Below are the density and volume per atom of 12 crystals that contain tin. The values are results of PBE calculations carried out with VASP. The column of mean atomic mass is derived from the formula of each crystal rather than calculated.

| crystal | density (g/cm³) | volume per atom (Å³) | mean atomic mass (u) |
|---|---|---|---|
| SnCl (Pmmm) | 4.55 | 28.1 | 77.1 |
| Sn2PbO3 (P1) | 6.92 | 19.7 | 82.1 |
| Sn3Cl2 (P-3m1) | 3.75 | 37.8 | 85.4 |
| Ge2Sn (antifluorite) | 5.59 | 26.1 | 88.0 |
| Sn2As2Se (I4/mmm) | 6.18 | 25.1 | 93.2 |
| Sn4H (P-43m) | 6.65 | 23.8 | 95.2 |
| Sn4C (I-43m) | 6.06 | 26.7 | 97.4 |
| Sn15Se17 (Cm) | 5.73 | 28.3 | 97.6 |
| Mo2Sn (P6/mmm) | 9.53 | 18.0 | 103.5 |
| TiSn5 (P6/mmm) | 6.18 | 28.7 | 106.9 |
| GeSn5 (P3m1) | 5.33 | 34.6 | 111.0 |
| Ir3Sn (P-4m2) | 16.18 | 17.8 | 173.8 |

With 37.8 Å³, Sn3Cl2 has the largest volume per atom in the table, while Ir3Sn has the smallest, 17.8 Å³. The density and the volume per atom tend to change in opposite directions: crystals with a higher density mostly have a smaller volume per atom. One exception is TiSn5. Its density is higher than that of Ge2Sn (6.18 g/cm³ against 5.59 g/cm³), but its volume per atom, 28.7 Å³, is larger than that of Ge2Sn, 26.1 Å³. Although TiSn5 has the larger volume per atom, it is denser than Ge2Sn. This is because the mean atomic mass of TiSn5 is 106.9 u, compared with 88.0 u for Ge2Sn, and density is mean atomic mass divided by volume per atom.